Films with (11-20) faces: surface energy, band gap and work function

We calculated the surface energy, band gap and work function of 14 films with (11-20) faces with PBE, using GPAW 26.7.0, and collected the results in the table.

| crystal | crystal structure | film | surface energy (J/m²) | band gap (eV) | work function (eV) |
|---|---|---|---|---|---|
| NaCoO2(11-20) | P6_3/mmc | 5.9 Å | 1.42 | 0.00 | 3.1 |
| Nb2CO(11-20) | P-6m2 | 4.5 Å | 2.49 | 0.00 | 3.7 |
| In2Bi(11-20) | P6_3/mmc | 11.0 Å | 0.30 | 0.00 | 4.0 |
| TaNb3N4(11-20) | P-6m2 | 4.5 Å | 2.46 | 0.00 | 4.0 |
| NbVN2(11-20) | P-6m2 | 7.2 Å | 2.79 | 0.00 | 4.0 |
| Al(11-20) | hcp | 9.9 Å | 0.98 | 0.00 | 4.1 |
| GeSnC2(11-20) | R3m | 3.4 Å | 0.68 | 0.00 | 4.1 |
| InNiAuSn(11-20) | P3m1 | 8.4 Å | 0.84 | 0.00 | 4.4 |
| ZrBeSi(11-20) | P6_3/mmc | 9.3 Å | 2.32 | 0.00 | 4.4 |
| TaN(11-20) | WC type | 7.4 Å | 3.09 | 0.00 | 4.4 |
| GeC(11-20) | R-3m | 6.5 Å | 1.29 | 0.00 | 4.6 |
| WC(11-20) | WC type | 5.8 Å | 3.77 | 0.00 | 4.6 |
| CoPdSeO(11-20) | R3m | 4.8 Å | 0.57 | 0.00 | 5.0 |
| AlB2AsP2(11-20) | P3m1 | 5.2 Å | 0.98 | 0.00 | 5.2 |

Start with the extremes: the surface energy is highest for WC(11-20), at 3.77 J/m², and lowest for In2Bi(11-20), at 0.30 J/m². In this table, surface energy and work function show no clear relation. Averaged over the 3 crystals that contain nitrogen, the surface energy is 2.78 J/m². The remaining crystals average 1.42 J/m².